Crystals of space group R3: refractive index, formation energy and elastic constant C12

Below are 18 crystals of space group R3 with their refractive index, formation energy and elastic constant C12. All values were calculated with PBEsol using VASP.

| crystal | long-wavelength refractive index | formation energy (eV/atom) | C12 (GPa) |
|---|---|---|---|
| Y2ScAlO6 | 2.1 | −3.4483 | 153.73 |
| LuAl3O6 | 1.9 | −3.2517 | 167.56 |
| ScAl3O6 | 1.9 | −3.2275 | 171.92 |
| Mg2HfTiO6 | 2.1 | −3.1786 | 142.86 |
| Sc3BiO6 | 2.4 | −3.0163 | 142.83 |
| YScAlInO6 | 2.1 | −2.9895 | 160.73 |
| LuScAlInO6 | 2.1 | −2.9428 | 163.27 |
| Mg2TiSnO6 | 2.1 | −2.6127 | 132.19 |
| Mg2SiGeO6 | 1.8 | −2.5628 | 144.20 |
| Al3BiO6 | 2.2 | −2.5545 | 145.17 |
| LiTaNbAgO6 | 2.5 | −2.3434 | 73.19 |
| Li2TaBiO6 | 2.5 | −2.0307 | 51.54 |
| Na2NbBiO6 | 2.5 | −1.8818 | 70.21 |
| MgCdSn2O6 | 2.1 | −1.8569 | 133.35 |
| Cd2SiGeO6 | 2.1 | −1.8260 | 148.92 |
| NaLiGeTeO6 | 1.8 | −1.6679 | 91.77 |
| KHgAs3O6 | 2.1 | −1.1727 | 26.19 |
| ScAl2InS6 | 2.9 | −1.1454 | 69.83 |

The highest elastic constant C12 belongs to ScAl3O6 and the lowest elastic constant C12 to KHgAs3O6. On the whole, the formation energy falls as the elastic constant C12 rises. Cd2SiGeO6 and Mg2TiSnO6 run against this: Cd2SiGeO6 has the higher elastic constant C12 (148.92 GPa against 132.19 GPa), yet its formation energy is higher, −1.8260 eV/atom against −2.6127 eV/atom. Splitting the table, the 3 crystals that contain lithium give a mean elastic constant C12 of 72.17 GPa, and the rest give 131.53 GPa.